Using Elk with PW91, the density of states near the Fermi level and Fermi velocity were calculated for 8 crystals that contain platinum. The table below shows what came out. Before these calculations, the crystal structures had been relaxed with PBEsol. We should keep in mind that the mean atomic mass is not a calculated result. It is simply read off from the formula.

| crystal | DOS within 0.2 eV of the Fermi level (states/eV per atom) | mean atomic mass (u) | mean Fermi velocity (×10⁵ m/s) |
|---|---|---|---|
| LiPtRhBi (F-43m) | 0.87 | 128.5 | 2.8 |
| Fe3Pt (Cu3Au type) | 1.18 | 90.7 | 3.1 |
| Cu3Pt (Cu3Au type) | 0.43 | 96.4 | 6.0 |
| Ni3Pt (Cu3Au type) | 1.62 | 92.8 | 2.6 |
| PtIrSiGe (P4mm) | 0.38 | 122.0 | 5.3 |
| HfPt (CsCl type) | 0.80 | 186.8 | 6.2 |
| PdPtSn2 (P-3m1) | 0.41 | 134.7 | 8.9 |
| Ag3Pt (Cu3Au type) | 0.33 | 129.7 | 8.7 |

Of all the crystals in the table, PdPtSn2 has the highest Fermi velocity, at 8.9 ×10⁵ m/s, and Ni3Pt has the lowest Fermi velocity, at 2.6 ×10⁵ m/s. As a rule, crystals with a higher density of states near the Fermi level have a lower Fermi velocity, though the rule does not hold in every case. We can see an exception when we compare HfPt with PtIrSiGe. HfPt has the higher density of states near the Fermi level (0.80 states/eV per atom against 0.38 states/eV per atom), and yet its Fermi velocity of 6.2 ×10⁵ m/s is higher than the 5.3 ×10⁵ m/s of PtIrSiGe.